# Crystals of three elements: densities of states near the Fermi level

This page collects calculated densities of states near the Fermi level for 12 crystals of three elements. The calculations used HLE17 as implemented in VASP. The geometries used here were relaxed with r2SCAN in a separate step. Unlike the other columns, the mean atomic mass needs no calculation and follows from the formula.

```
crystal          structure  mean atomic mass (u)  DOS within 0.2 eV of the Fermi level (states/eV per atom)
Y4ScAs5               I4/m                    78                                                      0.070
Cu2GeTe3              Imm2                    97                                                      0.152
InAuSe2                R3m                   117                                                      0.166
LaAlSe3   cubic perovskite                    81                                                      0.223
Zn2CuAg             P4/mmm                    76                                                      0.236
Au2GeTe3              Imm2                   142                                                      0.237
MgZn2Cu             P4/mmm                    55                                                      0.243
Zn2CdCu             P4/mmm                    77                                                      0.252
TaSi4C5               P3m1                    35                                                      0.280
Zn2CuPd             P4/mmm                    75                                                      0.290
Au3BiTe4              C2/m                   164                                                      0.307
Ag3BiTe4              C2/m                   130                                                      0.427
```

In this set, the mean atomic mass does not follow the density of states near the Fermi level in any clear way. The density of states near the Fermi level hardly separates Zn2CuAg (0.236 states/eV per atom) from Au2GeTe3 (0.237 states/eV per atom). The mean atomic mass does, at 76 u against 142 u.